This table collects calculated Poisson's ratios for 7 crystals that contain aluminium, obtained with SevenNet-l3i5 in SevenNet. The mean atomic mass is fixed by the formula of each crystal.

```
crystal            mean atomic mass (u)  Poisson's ratio
ScAl2GaO6 (R3)                     26.5           0.2851
Lu3Al4InO12 (R3)                   47.0           0.2505
Al2Ga5InP8 (I-4)                   47.8           0.2726
Al2GaInSbN3 (P1)                   50.3           0.3230
Al3InAs3P (Amm2)                   56.4           0.2870
Al4AgAu3O8 (Imm2)                  58.4           0.3316
Ta2Al3Co (R-3m)                    83.6           0.3032
```

The values of Poisson's ratio span from 0.3316 for Al4AgAu3O8 down to 0.2505 for Lu3Al4InO12. The Poisson's ratio and the mean atomic mass tend to rise together across the table. The tendency does not hold for ScAl2GaO6 and Lu3Al4InO12. Although ScAl2GaO6 has a higher Poisson's ratio, 0.2851 against 0.2505, its mean atomic mass of 26.5 u is lower than the 47.0 u of Lu3Al4InO12. With a Poisson's ratio of 0.2851, ScAl2GaO6 is close to Al3InAs3P at 0.2870. The mean atomic mass of ScAl2GaO6, 26.5 u, differs clearly from the 56.4 u of Al3InAs3P.